For 10 crystals that contain yttrium, the band gap and density given here were calculated with PBEsol, using VASP 6.6.1.

| crystal | band gap (eV) | density (g/cm³) |
|---|---|---|
| YMg2 (P6/mmm) | 0.000 | 3.0 |
| Y3Si2Br (P-3m1) | 0.000 | 4.5 |
| Cs2YAgI6 (Fm-3m) | 2.447 | 4.9 |
| YScGa2N4 (P-42m) | 1.246 | 5.0 |
| Y3FeB7 (Cmcm) | 0.000 | 5.4 |
| Y3Cu2 (P6_3/m) | 0.000 | 5.7 |
| LuYAl2O6 (Fm-3m) | 2.929 | 7.0 |
| Lu2YScO6 (R32) | 3.487 | 7.3 |
| YAlBi2O6 (P4/mmm) | 0.000 | 7.9 |
| YIr5 (P6/mmm) | 0.000 | 17.1 |

Of all entries, the density is highest for YIr5 and lowest for YMg2, the values being 17.1 g/cm³ and 3.0 g/cm³ respectively. Within this table, the band gap and the density show no clear relation to each other.

Calculations with PBEsol typically yield band gaps below the measured ones. Such calculations leave open whether all of these crystals are accessible in practice. Some of them exist only as theoretical structures.